Calculated lattice parameter a, formation energy and density are given for 14 crystals with the rock-salt structure that contain tellurium. The calculations used PET-OMat-S and were run in UPET 0.3.1.

| crystal | a (Å) | formation energy (eV/atom) | density (g/cm³) |
|---|---|---|---|
| SrTe | 6.726 | −1.7522 | 4.7 |
| CaTe | 6.400 | −1.6550 | 4.2 |
| LaTe | 6.483 | −1.5988 | 6.5 |
| SmTe | 6.282 | −1.3954 | 7.4 |
| ScTe | 5.897 | −1.1003 | 5.6 |
| LuTe | 6.043 | −1.0900 | 9.1 |
| MgTe | 5.972 | −0.8172 | 4.7 |
| PbTe | 6.573 | −0.4122 | 7.8 |
| SnTe | 6.405 | −0.2983 | 6.2 |
| CdTe | 6.135 | −0.2857 | 6.9 |
| ZnTe | 5.784 | −0.1777 | 6.6 |
| PtTe | 5.580 | −0.1757 | 12.3 |
| GeTe | 6.001 | −0.0801 | 6.2 |
| BeTe | 5.362 | 0.1323 | 5.9 |

In this table the formation energy is highest for BeTe and lowest for SrTe, with values of 0.1323 eV/atom and −1.7522 eV/atom. A larger lattice parameter a mostly goes with a lower formation energy in this set.

PbTe and SmTe do not follow this tendency. PbTe has the larger lattice parameter a (6.573 Å against 6.282 Å), but its formation energy (−0.4122 eV/atom) is higher than that of SmTe (−1.3954 eV/atom). Along GeTe −0.0801 eV/atom, SnTe −0.2983 eV/atom, PbTe −0.4122 eV/atom, the formation energy drops from one member to the next. LuTe and GeTe have nearly the same lattice parameter a (6.043 Å and 6.001 Å) but clearly different formation energies (−1.0900 eV/atom and −0.0801 eV/atom).